### Crystals that contain selenium, bulk modulus, mean nearest-neighbour distance and band gap

I ran LDA calculations in VASP for 10 crystals that contain selenium, and the table collects their bulk modulus, mean nearest-neighbour distance and band gap.

```
crystal     structure  bulk modulus (GPa)  mean nearest-neighbour distance (Å)  band gap (eV)
K4SeS          P4/mmm                22.0                               3.1552          2.159
ZnSe           P4/nmm                29.9                               2.4815          1.536
Li3PSe4         I-42m                32.5                               2.3215          1.740
Li3PSe2S2        Fmm2                34.9                               2.2226          2.195
Sc2ZnSe2S2       Cmm2                37.0                               2.3784          1.643
CdPbTeSe          R3m                60.8                               2.9188          0.000
Ge2SeS         P4/mmm                73.3                               2.7079          0.000
Mg3ZnSe4       P4/mmm                73.4                               2.6486          0.210
Zn2HgSeS2          Cm                74.5                               2.3496          0.696
NaTaSeS         P-6m2                83.7                               2.5880          0.506
```

The highest bulk modulus in the table belongs to NaTaSeS (83.7 GPa), the lowest to K4SeS (22.0 GPa). As a rule, the larger the band gap, the lower the bulk modulus, although the trend is not strict. Zn2HgSeS2 does not fit the trend. Compared with CdPbTeSe, its band gap is larger (0.696 eV against 0.000 eV), while its bulk modulus is higher (74.5 GPa against 60.8 GPa).